The following data cover 15 films with (101) faces. For each crystal they give the density of states near the Fermi level, surface energy and work function, calculated with PBEsol in Quantum ESPRESSO.

```
crystal        crystal structure    film  DOS within 0.2 eV of the Fermi level (states/eV per atom)  surface energy (J/m²)  work function (eV)
SrCu2As2(101)             I4/mmm   7.7 Å                                                       0.36                    0.8                4.67
Al3Cu2(101)               I4/mmm  10.9 Å                                                       0.40                    1.3                4.34
AlNi(101)              CsCl type  12.2 Å                                                       0.45                    1.8                4.86
TlNi2S2(101)              I4/mmm   3.6 Å                                                       0.60                    0.5                4.63
SrNi2Ge2(101)             I4/mmm   7.7 Å                                                       0.63                    1.1                4.32
CuO(101)                P4_2/mmc   7.5 Å                                                       0.69                    0.8                5.43
Cr2In(101)                I4/mmm   8.6 Å                                                       0.76                    2.0                3.77
TlNi2Se2(101)             I4/mmm   3.7 Å                                                       0.78                    0.5                4.52
BaMn2P2(101)              I4/mmm   7.2 Å                                                       0.79                    1.4                3.95
Ta2Be(101)                I4/mcm   9.4 Å                                                       0.80                    3.1                4.15
Ta2Si(101)                I4/mcm   3.9 Å                                                       0.86                    2.7                4.20
NiMo(101)                 P4/mmm   8.6 Å                                                       1.00                    2.6                4.95
Nb4CoSi(101)              P4/mcc   7.7 Å                                                       1.08                    2.7                4.19
CuIr2(101)                I4/mcm   7.1 Å                                                       1.11                    1.6                4.80
NiMo2(101)                I4/mcm   3.7 Å                                                       1.31                    2.9                4.56
```

- In most cases, a higher surface energy goes with a higher density of states near the Fermi level.
- A counterexample is found in AlNi(101) and TlNi2Se2(101). With 1.8 J/m² against 0.5 J/m², AlNi(101) has the higher surface energy. With 0.45 states/eV per atom against 0.78 states/eV per atom, its density of states near the Fermi level is still lower than that of TlNi2Se2(101).
- Another exception involves Ta2Be(101) and CuIr2(101). Here Ta2Be(101) has a higher surface energy, 3.1 J/m² versus 1.6 J/m². Its density of states near the Fermi level of 0.80 states/eV per atom is still lower than the 1.11 states/eV per atom of CuIr2(101).
- A mean surface energy of 1.1 J/m² is found for the 4 crystals that contain copper. The other crystals give a mean of 1.9 J/m².